# A table of defect formation energy and maximum gap near the Fermi level for lithium interstitials

For 10 lithium interstitials, the defect formation energy and maximum gap near the Fermi level were calculated with PBE. The calculations were done in CP2K 2026.2. The table shows the results.

```
crystal     crystal structure                             defect  defect formation energy (eV)  max. gap near the Fermi level (eV)
HfTiO4                P-42_1m  Li interstitial, cell of 25 atoms                          -1.1                               2.704
Ge2N2O                 Cmc2_1  Li interstitial, cell of 31 atoms                          -0.8                               2.224
Zn2GeSnO6                  R3  Li interstitial, cell of 41 atoms                          -0.7                               0.997
SiGe                     Pmma  Li interstitial, cell of 33 atoms                           0.4                               0.246
MgH4Cl2O2                C2/m  Li interstitial, cell of 37 atoms                           1.1                               5.100
ScAl2InN4                  Pm  Li interstitial, cell of 33 atoms                           1.6                               1.907
ZrHf3O8                 I-42m  Li interstitial, cell of 25 atoms                           1.9                               4.094
GeC               zinc blende  Li interstitial, cell of 55 atoms                           2.0                               1.738
Si2Ge3SnN8               Imm2  Li interstitial, cell of 29 atoms                           2.5                               1.592
MgAl4CdO8               F-43m  Li interstitial, cell of 29 atoms                           2.9                               3.319
```

The maximum gap near the Fermi level ranges from 0.246 eV for the Li interstitial in SiGe to 5.100 eV for the Li interstitial in MgH4Cl2O2. The maximum gap near the Fermi level does not show a clear connection to the defect formation energy here. The mean maximum gap near the Fermi level differs between two groups. It is 1.359 eV for the 5 crystals that contain germanium. It is 3.425 eV for the others.